## Calculated maximum gap near the Fermi level, change in volume per atom and distance to the site's neighbours for point defects in crystals that contain germanium

Each row is one of 13 point defects in crystals that contain germanium. The maximum gap near the Fermi level, change in volume per atom and distance to the site's neighbours come from calculations with PBE. The program was GPAW 26.7.0.

```
crystal     crystal structure                      defect  max. gap near the Fermi level (eV)  change in volume (%)  mean distance to neighbours (Å)
GeSnTeSe                  R3m   I-doped, cell of 28 atoms                               0.452                 0.772                            3.127
Si3Ge5                   P3m1  Bi-doped, cell of 72 atoms                               0.241                 1.242                            2.698
Ge3N4                  P6_3/m  Sb-doped, cell of 28 atoms                               1.192                 3.374                            2.035
GeO2                   P3_221                    16.7% In                               2.574                 5.019                            2.063
GeSnC2                   P3m1                    12.5% Sb                               0.936                 2.001                            2.177
Si5Ge                    C2/m  Sn-doped, cell of 24 atoms                               0.475                 1.954                            2.549
Ge2SnTeSe2               P3m1                     12.5% P                               0.254                -2.119                            2.833
TiPtGe           half-Heusler  Ni-doped, cell of 24 atoms                               0.884                -1.821                            2.499
Si3Ge                    P3m1  Al-doped, cell of 48 atoms                               0.459                 0.570                            2.443
Si7Ge                    Amm2  As-doped, cell of 32 atoms                               0.369                -0.341                            2.447
SiGe5                    Imm2                       20% B                               0.219                -2.998                            2.148
Si2Ge                   P-3m1  Ga-doped, cell of 24 atoms                               0.399                 0.243                            2.438
SiGeO4                   Cmmm  Cl-doped, cell of 24 atoms                               1.769                15.884                            2.372
```

Compare the maximum gap near the Fermi level with the change in volume per atom. In most cases the crystal whose maximum gap near the Fermi level is larger also has the larger change in volume per atom. Ni-doped TiPtGe and Bi-doped Si3Ge5 break the pattern. With 0.884 eV against 0.241 eV, Ni-doped TiPtGe has the larger maximum gap near the Fermi level. Its change in volume per atom of -1.821 % is smaller than the 1.242 % of Bi-doped Si3Ge5. Of all the crystals here, GeO2 with 16.7% In has the largest maximum gap near the Fermi level: 2.574 eV. At the other end sits SiGe5 with 20% B, with 0.219 eV.